Ionisation energy, electron affinity and band gap of films with (11-20) faces

The table lists the ionisation energy, electron affinity and band gap of 11 films with (11-20) faces, calculated with WC in PySCF 2.15.1. Structures come from an earlier relaxation with PBE.

```
crystal,crystal structure,film,ionisation energy (eV),electron affinity (eV),band gap (eV)
CsKBr2(11-20),R-3m,5.0 Å,5.71,1.5,4.2
AlInP2(11-20),–,"8 Å, P at the surface",5.58,4.1,1.5
InP(11-20),wurtzite,8.4 Å,5.42,4.0,1.4
Cd2TeSe(11-20),P3m1,9.1 Å,5.38,3.9,1.5
InBP2(11-20),P3m1,3.7 Å,5.33,4.5,0.9
Hg2TeSe(11-20),P3m1,9.1 Å,5.25,4.4,0.8
Al2In2SbP3(11-20),–,"8 Å, Sb at the surface",5.12,3.8,1.3
Al5B5As8P2(11-20),–,"9 Å, P at the surface",5.04,4.7,0.3
AlBAs2(11-20),–,"9 Å, As at the surface",4.93,4.5,0.4
AlInSbP(11-20),P3m1,8.5 Å,4.93,4.0,0.9
Al5B5Sb2As8(11-20),–,"9 Å, Sb at the surface",4.76,4.4,0.4
```

The band gap ranges from 0.3 eV for Al5B5As8P2(11-20) to 4.2 eV for CsKBr2(11-20). Where the band gap is larger, the ionisation energy is usually higher too. Compare Al2In2SbP3(11-20) and InBP2(11-20): the band gap of Al2In2SbP3(11-20) is larger (1.3 eV against 0.9 eV), but its ionisation energy is lower (5.12 eV against 5.33 eV). The 3 crystals that contain arsenic have a mean band gap of 0.4 eV, the others one of 1.6 eV.